**Density and volume per atom across crystals that contain silicon**

The values in this table are density and volume per atom for 13 crystals that contain silicon, calculated in LAMMPS 22 Jul 2025 at the Tersoff level. The mean atomic mass is listed for reference. It is fixed by the formula rather than computed.

```
crystal        density (g/cm³)  mean atomic mass (u)  volume per atom (Å³)
Si7C (Pm)                 2.55                  26.1                 16.95
Si15Ge (Amm2)             2.54                  30.9                 20.18
Si11Ge (Cm)               2.61                  31.8                 20.23
Si7Ge (Cm)                2.75                  33.7                 20.33
Si7Ge (Pm)                2.75                  33.7                 20.33
Si4Ge (Cm)                2.99                  37.0                 20.52
Si3Ge (Pmm2)              3.16                  39.2                 20.64
Si3Ge (P2/m)              3.16                  39.2                 20.64
Si3Ge2 (Cm)               3.63                  45.9                 21.02
SiGe (Pmc2_1)             3.93                  50.4                 21.27
SiGe2 (P3m1)              4.42                  57.8                 21.71
SiGe2 (Imma)              4.42                  57.8                 21.71
SiGe9 (I-4m2)             5.07                  68.2                 22.35
```

In most cases, a crystal whose density is higher also has a volume per atom that is larger. Si7C goes against this. Its density is higher than that of Si15Ge (2.55 g/cm³ against 2.54 g/cm³), yet its volume per atom is smaller (16.95 Å³ against 20.18 Å³).

The density in g/cm³ is 1.6605 times the mean atomic mass in u divided by the volume per atom in Å³. At the top end of the density column sits SiGe9 with 5.07 g/cm³. At the bottom end sits Si15Ge with 2.54 g/cm³.